# Point defects in crystals that contain cadmium compared by maximum gap near the Fermi level and maximum atomic spin moment

The table lists maximum gap near the Fermi level and maximum atomic spin moment for 8 point defects in crystals that contain cadmium. All values were calculated with r2SCAN+D3(BJ)-ATM in the unnamed plane-wave code. Before these calculations, each structure was relaxed with r2SCAN.

| crystal | crystal structure | defect | max. gap near the Fermi level (eV) | max. spin moment of an atom (μB) |
|---|---|---|---|---|
| ZnCd6Se3S4 | R3m | Sb-doped, cell of 42 atoms | 0.530 | 0.30 |
| BeCd3S4 | P-43m | Bi-doped, cell of 32 atoms | 0.829 | 0.20 |
| CdSe | wurtzite | Cu-doped, cell of 36 atoms | 0.869 | 0.29 |
| Al4CdP4Se | R3m | Al vacancy (site 4 of 4), cell of 39 atoms | 0.922 | 0.17 |
| Mg2Cd3Se4S | Imm2 | As-doped, cell of 30 atoms | 0.980 | 0.42 |
| Zn2CdS3 | I-4m2 | As-doped, cell of 30 atoms | 1.243 | 0.25 |
| CdSnO3 | R-3 | N-doped, cell of 40 atoms | 1.318 | 0.72 |
| Ti2ZnCdO6 | R3 | Zn vacancy, cell of 39 atoms | 3.509 | 0.14 |

In this table the maximum atomic spin moment neither rises nor falls with the maximum gap near the Fermi level in any clear way.